# Maximum shift of a host atom, defect formation energy and outward shift of the neighbours across point defects in crystals that contain tantalum

The following table covers 7 point defects in crystals that contain tantalum and gives their maximum shift of a host atom, defect formation energy and outward shift of the neighbours as calculated with rev-vdW-DF2 in CP2K 2026.2.

```
crystal,crystal structure,defect,max. shift of a host atom (Å),defect formation energy (eV),mean outward shift of neighbours (Å)
TaWSe2S2,P-6m2,"W-on-Ta antisite, cell of 24 atoms",0.05,0.677,-0.03
TaWTe4,P-6m2,"Ta vacancy, cell of 23 atoms",0.11,1.993,0.03
TaMoSe2S2,P-6m2,"S vacancy, cell of 23 atoms",0.41,3.256,0.17
Ta2ReWS8,Pmm2,"S vacancy (next to 2 Ta and 1 W), cell of 23 atoms",0.11,3.342,-0.08
TaMoS4,P-6m2,"Mo-on-S antisite (next to 3 Mo), cell of 24 atoms",0.28,4.208,-0.16
TaWS4,P-6m2,"Ta vacancy, cell of 23 atoms",0.07,5.417,0.03
TaS2,P6_3/mmc,"Ta vacancy, cell of 23 atoms",0.07,5.500,0.06
```

The outward shift of the neighbours gives no useful indication of the maximum shift of a host atom here. At 0.41 Å, the maximum shift of a host atom of the S vacancy in TaMoSe2S2 is the largest in the set. The W-on-Ta antisite in TaWSe2S2 has the smallest, 0.05 Å. Each defect is neutral, and its energy counts atoms as exchanged with the pure elements.